# Computed electron affinity and ionisation energy for films that contain aluminium

Listed below are electron affinity and ionisation energy of 8 films that contain aluminium. Every value was calculated with r2SCAN+rVV10 using the unnamed code.

| crystal | crystal structure | film | electron affinity (eV) | ionisation energy (eV) |
|---|---|---|---|---|
| Cs3AlF6(110) | Fm-3m | 6.5 Å | 0.91 | 6.62 |
| Al4As3P(10-10) | – | 14 Å, P at the surface | 3.80 | 5.73 |
| AlCu2BS4(100) | I-4 | 7.6 Å | 4.27 | 5.70 |
| AlAs(10-10) | – | 14 Å, As at the surface | 3.81 | 5.62 |
| AlGaIn3P5(010) | Cm | 8.1 Å | 4.04 | 5.61 |
| Al3GaP2N2(11-20) | P3m1 | 8.7 Å | 3.95 | 5.30 |
| ScAlN2(010) | Pna2_1 | 10.3 Å | 1.82 | 4.78 |
| Al4SbAs3(10-10) | – | 14 Å, Sb at the surface | 3.77 | 4.66 |

Of the crystals in the table, AlCu2BS4(100) has the largest electron affinity, 4.27 eV, and Cs3AlF6(110) the smallest electron affinity, 0.91 eV. In this table the ionisation energy and the electron affinity show no clear relation.